Results for point defects in crystals that contain sulfur: maximum atomic spin moment, defect formation energy and gap between filled and empty levels

Each row gives maximum atomic spin moment, defect formation energy and gap between filled and empty levels for one of 6 point defects in crystals that contain sulfur. The values come from PBEsol calculations in VASP 6.6.1.

| crystal | crystal structure | defect | max. spin moment of an atom (μB) | defect formation energy (eV) | gap between filled and empty levels (eV) |
|---|---|---|---|---|---|
| RbLaS2 | R-3m | La vacancy, cell of 27 atoms | 0.224 | 10.247 | 0.00 |
| ZnCdC4S4N4 | I-4 | C vacancy, cell of 27 atoms | 0.745 | 1.865 | 0.62 |
| TiP2S6 | Fdd2 | P-on-S antisite (site 2 of 3), cell of 36 atoms | 0.278 | 2.147 | 0.45 |
| Be4CdSe2S3 | R3m | Be-on-S antisite (site 1 of 3), cell of 40 atoms | 0.399 | 6.949 | 0.00 |
| NbCu3Se2S2 | Cmm2 | Nb vacancy, cell of 31 atoms | 0.105 | 5.534 | 0.00 |
| KNiPS4 | P4_2/mnm | P vacancy, cell of 27 atoms | 0.342 | 3.244 | 0.15 |

The La vacancy in RbLaS2 and the C vacancy in ZnCdC4S4N4 mark the two ends of the defect formation energy range. The value is 10.247 eV for the La vacancy in RbLaS2 and 1.865 eV for the C vacancy in ZnCdC4S4N4. A higher defect formation energy tends to go with a smaller gap between filled and empty levels. This is a tendency, not a strict rule.

Each defect is neutral. Its energy assumes that atoms are exchanged with the pure elements.